## Results for crystals of space group I-4: band gap and volume per atom

Calculations with TPSS in VASP provide the band gap and volume per atom of 12 crystals of space group I-4, which are set out in the table below.

| crystal | band gap (eV) | volume per atom (Å³) |
|---|---|---|
| BeCdSnPbAs4 | 0.0 | 26.3 |
| Al5BiP4 | 1.3 | 22.5 |
| Al5SbP4 | 1.5 | 22.2 |
| Al5AsP4 | 1.6 | 21.2 |
| ScPS4 | 1.6 | 24.2 |
| InPS4 | 2.5 | 25.9 |
| AlPS4 | 2.6 | 23.3 |
| BiAsO4 | 3.4 | 25.2 |
| AlAsO4 | 4.5 | 17.2 |
| ZnSO4 | 4.9 | 16.1 |
| MgSO4 | 6.0 | 18.0 |
| BeSO4 | 7.3 | 12.4 |

The largest band gap in the table is found for BeSO4, namely 7.3 eV, and the smallest for BeCdSnPbAs4, namely 0.0 eV. Broadly speaking, the band gap falls as the volume per atom rises in this set, so that crystals with a larger volume per atom mostly show a smaller band gap. InPS4 runs against this tendency: its volume per atom of 25.9 Å³ is larger than that of Al5BiP4 (22.5 Å³), yet its band gap, 2.5 eV, is larger than the 1.3 eV found for Al5BiP4. For the 5 crystals that contain oxygen, the band gap averages 5.2 eV, whereas for the remaining crystals it averages 1.6 eV. The series Al5AsP4 1.6 eV, Al5SbP4 1.5 eV, Al5BiP4 1.3 eV replaces one element by its heavier counterparts in the same group, and with each replacement the band gap decreases.